Below are 6 crystals that contain niobium with their density of states near the Fermi level and formation energy. All values are calculated: revPBE, run in GPAW 26.7.0.

```
crystal      structure  DOS within 0.2 eV of the Fermi level (states/eV per atom)  formation energy (eV/atom)
NbW2             P-3m1                                                       0.45                     -0.0641
NbMo2            P-3m1                                                       0.55                     -0.0866
Nb4Cu3Ir        P4/mmm                                                       0.78                     -0.0883
NbP        zinc blende                                                       1.11                     -0.0926
NbNiSi    half-Heusler                                                       0.97                     -0.3759
TiNbC             P3m1                                                       1.04                     -0.5937
```

The density of states near the Fermi level ranges from 0.45 states/eV per atom for NbW2 to 1.11 states/eV per atom for NbP. The formation energy and the density of states near the Fermi level tend to move in opposite directions here. NbP and NbNiSi go against this. NbP has the higher formation energy (-0.0926 eV/atom against -0.3759 eV/atom), yet its density of states near the Fermi level is higher: 1.11 states/eV per atom against 0.97 states/eV per atom.